# Calculated gap between filled and empty levels and maximum atomic spin moment of point defects in crystals that contain titanium

We calculate the gap between filled and empty levels and maximum atomic spin moment of 17 point defects in crystals that contain titanium with r2SCAN, using the unnamed code, and collect the values in the table below. A relaxation with PBEsol precedes these calculations and supplies the crystal structures.

| crystal | crystal structure | defect | gap between filled and empty levels (eV) | max. spin moment of an atom (μB) |
|---|---|---|---|---|
| Ti2AlCuO6 | R3 | Al vacancy, cell of 39 atoms | 0.03 | 0.6 |
| TiSiGeSnO8 | Imm2 | N-doped, cell of 36 atoms | 1.84 | 0.6 |
| Ti3Ag2P6TeO24 | R3 | P vacancy (site 2 of 2), cell of 35 atoms | 0.15 | 0.4 |
| ZrTiPb2O6 | Pmm2 | F-doped, cell of 40 atoms | 0.00 | 0.2 |
| TiSi2Ge3N8 | Pm | S-doped, cell of 42 atoms | 0.27 | 0.3 |
| SrTiO3 | P4/mmm | 16.7% V, +1.5% biaxial strain in the (001) plane | 0.31 | 0.7 |
| HfTiO4 | P2_1 | 12.5% Nb | 0.00 | 0.2 |
| TiNi4SiO8 | F-43m | Bi-doped, cell of 28 atoms | 0.00 | 1.6 |
| ZrTiO4 | Pmma | V-doped, cell of 48 atoms | 0.35 | 0.8 |
| Sr2TiGeO6 | Fm-3m | P-doped, cell of 40 atoms | 0.00 | 0.3 |
| Ti2FeCuO6 | R3 | Cu vacancy, cell of 39 atoms | 0.00 | 3.8 |
| La2TiBiO6 | R3 | Zr-doped, cell of 40 atoms | 1.00 | 0.1 |
| Ba2ZrTiO6 | Fm-3m | Zr interstitial, cell of 31 atoms | 0.00 | 0.4 |
| Zr3Ti2Pb5O15 | Cm | Al-doped, cell of 25 atoms | 0.89 | 0.1 |
| BaTiO3 | P4mm | Ba vacancy, cell of 29 atoms | 0.00 | 0.2 |
| Ti2SnO6 | C2 | Sb-doped, cell of 36 atoms | 0.57 | 0.2 |
| MgHfTiO5 | Amm2 | V-doped, cell of 48 atoms | 1.16 | 0.7 |

Sorting by maximum atomic spin moment leaves the gap between filled and empty levels without a recognizable pattern.